## Point defects in crystals that contain selenium: distance to the site's neighbours, change in volume per atom and substitution energy from calculation

This table reports the distance to the site's neighbours, change in volume per atom and substitution energy of 7 point defects in crystals that contain selenium, calculated with rVV10 using the unnamed plane-wave code.

\begin{tabular}{lrrrrr}
\hline
crystal & crystal structure & defect & mean distance to neighbours (Å) & change in volume (\%) & substitution energy (eV) \\
\hline
Sb2TeSe2 & R3m & Ti-doped, cell of 35 atoms & 2.7759 & -0.602 & -1.24 \\
Zr2Hf3Se7S3 & P3m1 & Cl-doped, cell of 45 atoms & 2.7554 & 0.054 & 0.02 \\
GeSe & Pnma & Cd-doped, cell of 32 atoms & 2.6996 & 0.273 & -0.01 \\
Sb4Te3Se3 & C2/m & Pb-doped, cell of 30 atoms & 3.1786 & 0.292 & -0.33 \\
Hf2Te3Se & P3m1 & Sb-doped, cell of 24 atoms & 2.8752 & 1.258 & 1.33 \\
W3MoTe4Se4 & Pm & Sb-doped, cell of 24 atoms & 3.0088 & 2.638 & 2.05 \\
NbMoTe2Se2 & P-6m2 & Sb-doped, cell of 24 atoms & 2.8297 & 3.690 & 3.00 \\
\hline
\end{tabular}

Across the table, the substitution energy ranges from -1.24 eV for Ti-doped Sb2TeSe2 to 3.00 eV for Sb-doped NbMoTe2Se2. There is a general tendency for the change in volume per atom to be larger where the substitution energy is higher. One deviation concerns Cl-doped Zr2Hf3Se7S3 and Pb-doped Sb4Te3Se3, where the substitution energy is higher for Cl-doped Zr2Hf3Se7S3 (0.02 eV, compared with -0.33 eV for Pb-doped Sb4Te3Se3) but the change in volume per atom of Cl-doped Zr2Hf3Se7S3 (0.054 %) is smaller than that of Pb-doped Sb4Te3Se3 (0.292 %). Defect energies are for neutral defects, with atoms exchanged with the pure elements.